The table lists the work function and density of states near the Fermi level of 10 films that contain niobium. All values were calculated with PBEsol in VASP 6.6.1.

| crystal | crystal structure | film | work function (eV) | DOS within 0.2 eV of the Fermi level (states/eV per atom) |
|---|---|---|---|---|
| NbWSi3Ge(010) | Amm2 | 4.6 Å | 4.35 | 0.72 |
| NbMo2(10-10) | P-3m1 | 15.5 Å | 4.07 | 0.71 |
| Nb5Cd9Pb6(111) | – | 12 Å, Pb at the surface | 3.97 | 0.62 |
| Nb6C5(110) | C2/m | 9.0 Å | 3.36 | 0.50 |
| TaNbP2(11-20) | P-6m2 | 9.9 Å | 4.11 | 0.49 |
| NbW2CN2(100) | C2 | 6.1 Å | 3.57 | 0.49 |
| Ti2NbN3(001) | I4/mmm | 19.2 Å | 3.28 | 0.43 |
| TiNb3CN3(11-20) | R3m | 7.7 Å | 3.69 | 0.42 |
| NbB(001) | Cmcm | 4.7 Å | 3.75 | 0.38 |
| HfNbCN(11-20) | P-6m2 | 5.6 Å | 2.97 | 0.35 |

NbWSi3Ge(010) has the largest work function in the table, 4.35 eV. HfNbCN(11-20) has the smallest, 2.97 eV. The work function and the density of states near the Fermi level tend to rise together. A larger work function usually goes with a higher density of states near the Fermi level. NbB(001) and Nb6C5(110) go against this trend. NbB(001) has the larger work function of the two, 3.75 eV against 3.36 eV. Yet its density of states near the Fermi level is lower: 0.38 states/eV per atom against 0.50 states/eV per atom. We can split the table in two. The 4 crystals that contain nitrogen average 3.38 eV in work function. The others average 3.94 eV.